Calculated mean nearest-neighbour distance and density for crystals that contain nickel

Calculated mean nearest-neighbour distance and density for 7 crystals that contain nickel are tabulated here. Method: HISS, program: the unnamed code. Mean atomic mass comes from the formula alone, not from the calculations.

```
crystal             mean nearest-neighbour distance (Å)  mean atomic mass (u)  density (g/cm³)
NiAuSn4 (P4/mmm)                                   2.75                   122             9.07
NiCuPd4Sn2 (Pmmm)                                  2.69                    98            10.85
CoNi3 (Cu3Au type)                                 2.50                    59             8.80
Ni3Ge (Cu3Au type)                                 2.48                    62             9.56
VAlNi2 (Heusler)                                   2.48                    49             6.93
Mg4ZnNi3O8 (P-6m2)                                 2.00                    29             4.43
Mg2ZnNiO4 (Pm)                                     1.96                    30             4.21
```

NiAuSn4 has the largest mean nearest-neighbour distance (2.75 Å), Mg2ZnNiO4 the smallest (1.96 Å). Where the mean nearest-neighbour distance is larger, the mean atomic mass is higher in most cases. Not every pair follows this. For CoNi3 the mean nearest-neighbour distance is 2.50 Å, for Ni3Ge it is 2.48 Å, yet the mean atomic mass of CoNi3, at 59 u, is lower than the 62 u of Ni3Ge.